The band gap and maximum atomic spin moment of 7 crystals of space group R3m were calculated with r2SCAN by means of GPAW. The values are reported in the table below. All calculations were performed on structures that had been relaxed with PBEsol beforehand. The column of mean atomic masses is derived from the formulae and does not depend on the calculations.

```
crystal  band gap (eV)  mean atomic mass (u)  max. spin moment of an atom (μB)
CsMnCl3           2.90                  58.8                              4.38
MnZnS2            1.01                  46.1                              4.28
MnCdS2            0.93                  57.9                              4.31
CrCuS2            0.56                  44.9                              2.78
CoO               0.53                  37.5                              2.33
KTiPBr            0.00                  49.5                              0.75
KTiPI             0.00                  61.2                              0.77
```

- The band gap tends to be larger where the maximum atomic spin moment is larger.
- An exception is provided by MnCdS2 and MnZnS2. The maximum atomic spin moment is larger for MnCdS2, at 4.31 μB compared with 4.28 μB, yet the band gap of MnCdS2 is smaller, at 0.93 eV compared with 1.01 eV.
- The crystals CsMnCl3 and MnCdS2 have nearly the same maximum atomic spin moment (4.38 μB and 4.31 μB), yet their band gaps differ clearly (2.90 eV and 0.93 eV).